Band gaps of crystals of space group P-62m

The following 8 crystals of space group P-62m are listed with their band gaps, as calculated in GPAW with HSE06@PBE. Before these calculations, all structures had been relaxed with PBEsol. Unlike the other values, the mean atomic mass is not computed. It is derived from the formula.

```
crystal   mean atomic mass (u)  band gap (eV)
SrCl2                       53          6.179
K5AgS3                      44          2.112
Cs5AgTe3                   128          1.749
BaI2                       130          3.771
CsO                         74          3.612
NaSrP                       47          2.148
BaF2                        58          8.594
NaCaP                       31          2.287
```

Sorting by band gap gives no clear pattern in mean atomic mass. Of the crystals listed, BaF2 has the largest band gap and Cs5AgTe3 the smallest.